Elastic constant C44 and mean nearest-neighbour distance for a set of crystals that contain oxygen

For 10 crystals that contain oxygen, elastic constant C44 and mean nearest-neighbour distance were calculated with PET-OMat-S+D3(BJ) using UPET. The results are given below.

| crystal | C44 (GPa) | mean nearest-neighbour distance (Å) |
|---|---|---|
| Bi2Se2O (P4/nmm) | 10.5 | 2.59 |
| Sr6GeO8 (Fm-3m) | 51.7 | 2.28 |
| Mg3ZnO4 (R-3m) | 88.8 | 2.11 |
| TaVO4 (R-3m) | 158.1 | 2.08 |
| ZrO2 (P4_2/nmc) | 33.8 | 2.08 |
| Sr2VGaO6 (Fm-3m) | 109.4 | 2.07 |
| HfO2 (P4_2/nmc) | 26.6 | 2.06 |
| Na2SnTeO6 (R-3) | 58.8 | 2.02 |
| MgO (zinc blende) | 81.0 | 1.98 |
| ScHO2 (Pa-3) | 79.1 | 1.45 |

In this table, mean nearest-neighbour distance and elastic constant C44 appear unrelated.